**Films that contain silver: calculated ionisation energy, electron affinity and band gap**

For 10 films that contain silver, the ionisation energy, electron affinity and band gap were obtained from PBE+D3(BJ) calculations in CP2K 2026.2 and are collected in the following table. All calculations were performed on geometries previously relaxed with PBEsol.

```
crystal             crystal structure    film  ionisation energy (eV)  electron affinity (eV)  band gap (eV)
Ag2O(111)                       Pn-3m   5.4 Å                    5.38                     4.7           0.71
AgGaS2(110)                     I-42d   6.0 Å                    6.03                     4.1           1.90
Na3LiAgBr2Cl3(100)               Imm2   7.9 Å                    5.49                     3.1           2.39
LaZnAgAs2(11-20)                 P3m1   4.3 Å                    3.85                     2.9           0.97
LiAgF4(001)                    P2_1/c  12.1 Å                    8.71                     8.0           0.68
AgBi2S3Br(010)                 P2_1/m   6.0 Å                    5.68                     4.7           1.00
LiAgTe(110)              half-Heusler  11.5 Å                    4.35                     3.2           1.15
KAgTe(100)                     P4/nmm   7.1 Å                    3.38                     2.5           0.91
AlInAg2Se4(100)                   I-4   9.0 Å                    5.70                     5.1           0.60
CuAgBr2(11-20)                    R3m   4.1 Å                    4.93                     3.6           1.34
```

A tendency for the ionisation energy to be higher in crystals whose electron affinity is larger can be seen in the table. An exception is found for CuAgBr2(11-20) and Na3LiAgBr2Cl3(100). The electron affinity of CuAgBr2(11-20) is larger (3.6 eV against 3.1 eV), yet its ionisation energy is lower (4.93 eV against 5.49 eV). The highest ionisation energy in the table is found for LiAgF4(001) (8.71 eV), and the lowest for KAgTe(100) (3.38 eV).